Crystals of three elements: density and volume per atom

The table lists 12 crystals of three elements together with their density and volume per atom, as calculated with PBE in the unnamed plane-wave code. The mean atomic mass needs no calculation, since the formula fixes it.

\begin{tabular}{lrrrr}
\hline
crystal & structure & mean atomic mass (u) & density (g/cm³) & volume per atom (Å³) \\
\hline
TiNbAl4 & P2 & 41 & 4.090 & 16.827 \\
Si2SnC & R3m & 47 & 4.221 & 18.382 \\
Si2GeN4 & Imma & 26 & 4.856 & 9.029 \\
MgGa2O4 & spinel & 33 & 5.015 & 10.773 \\
Cu2GeSe3 & Cc & 73 & 5.408 & 22.344 \\
In2Si2O7 & Fd-3m & 36 & 6.090 & 9.860 \\
CoAgSi2 & Pmn2\_1 & 56 & 6.098 & 15.181 \\
SnPbTe2 & P4/mmm & 145 & 7.053 & 34.206 \\
Nb2SnC & P6\_3/mmc & 79 & 8.180 & 16.063 \\
CrMo7N8 & Cm & 52 & 8.747 & 9.916 \\
Hf3SnO8 & Amm2 & 65 & 9.358 & 11.566 \\
Cu3Pd3Sn2 & R-3m & 93 & 9.989 & 15.529 \\
\hline
\end{tabular}

None of the other crystals reaches the volume per atom of SnPbTe2, which is 34.206 Å³, and none goes below that of Si2GeN4, which is 9.029 Å³. Where the mean atomic mass is higher, the volume per atom is usually larger too. The trend does not hold for Hf3SnO8 compared with TiNbAl4. With 65 u against 41 u, Hf3SnO8 has the higher mean atomic mass, but its volume per atom of 11.566 Å³ is smaller than that of TiNbAl4, which is 16.827 Å³. Likewise, Cu3Pd3Sn2 has a higher mean atomic mass than Si2SnC (93 u and 47 u), while its volume per atom is smaller, with 15.529 Å³ for Cu3Pd3Sn2 and 18.382 Å³ for Si2SnC. If we take only the 3 crystals that contain oxygen, their mean volume per atom is 10.733 Å³, while the rest of the table averages 17.497 Å³.